Density of states near the Fermi level and mean nearest-neighbour distance across films with (100) faces that contain boron

We calculated density of states near the Fermi level and mean nearest-neighbour distance for 8 films with (100) faces that contain boron with PBEsol, using Quantum ESPRESSO 7.5. The table gives the results.

| crystal | crystal structure | film | DOS within 0.2 eV of the Fermi level (states/eV per atom) | mean nearest-neighbour distance (Å) |
|---|---|---|---|---|
| NiB(100) | Cmcm | 5.8 Å | 0.416 | 1.872 |
| Ti3MnB2C2(100) | – | 9 Å, Mn at the surface | 0.684 | 1.963 |
| Mn2AlB2(100) | Cmmm | 7.2 Å | 0.611 | 1.997 |
| ScBS3(100) | I-4m2 | 5.1 Å | 0.201 | 2.067 |
| CoReB(100) | – | 8 Å, Co at the surface | 0.841 | 2.122 |
| Co2PdRe3B3(100) | – | 8 Å, Pd at the surface | 0.661 | 2.143 |
| Co2AuRe3B3(100) | – | 8 Å, Au at the surface | 0.651 | 2.154 |
| CaGeBP(100) | – | 8 Å, Ge at the surface | 0.271 | 2.186 |

The highest density of states near the Fermi level is found for CoReB(100) and the lowest density of states near the Fermi level for ScBS3(100), at 0.841 states/eV per atom and 0.201 states/eV per atom. The density of states near the Fermi level and the mean nearest-neighbour distance show no clear relation in this table.